Volume per atom and density of crystals of space group P-31m

The values below are calculated, not measured. They give the volume per atom and density of 17 crystals of space group P-31m, from r2SCAN runs in VASP 6.6.1. The mean atomic mass is not a calculated result. It follows from the formula.

| crystal | volume per atom (Å³) | density (g/cm³) | mean atomic mass (u) |
|---|---|---|---|
| SrAs2S6 | 23.598 | 3.361 | 47.76 |
| GaSiO3 | 11.465 | 4.223 | 29.16 |
| Li2SnF6 | 10.547 | 4.314 | 27.40 |
| SrBi2S6 | 28.176 | 4.570 | 77.55 |
| BaMo2O6 | 15.332 | 5.117 | 47.25 |
| LaCrTeO6 | 13.943 | 5.485 | 46.06 |
| SrBi2Se6 | 31.772 | 5.688 | 108.82 |
| GeSb2O6 | 13.108 | 5.801 | 45.79 |
| Zr10AlGaSi6 | 18.522 | 5.865 | 65.41 |
| Zr10AlSi6Sn | 18.976 | 5.963 | 68.14 |
| PdAs2O6 | 10.549 | 6.161 | 39.14 |
| MgZn5Te6 | 24.175 | 6.393 | 93.07 |
| SrBi2O6 | 16.114 | 6.888 | 66.84 |
| Zr10SiSb6As | 21.135 | 7.620 | 96.99 |
| LiInPb2O6 | 13.051 | 8.043 | 63.22 |
| W2Ge | 18.617 | 13.091 | 146.77 |
| Ta6CN2 | 13.488 | 15.398 | 125.08 |

SrBi2Se6 has the largest volume per atom in the table, 31.772 Å³. Li2SnF6 has the smallest, 10.547 Å³. As a rule, the mean atomic mass is higher where the volume per atom is larger. The rule does not always hold. Ta6CN2 and SrAs2S6 are a counterexample. With 23.598 Å³ against 13.488 Å³, SrAs2S6 has the larger volume per atom. But its mean atomic mass is lower: 47.76 u, against 125.08 u for Ta6CN2. SrBi2S6 and W2Ge also break the trend. The volume per atom of SrBi2S6 is larger, at 28.176 Å³ against 18.617 Å³. But the mean atomic mass of SrBi2S6 is lower, at 77.55 u against 146.77 u. Split the table in two. The 4 crystals that contain strontium have a mean volume per atom of 24.915 Å³. The remaining ones average 15.608 Å³.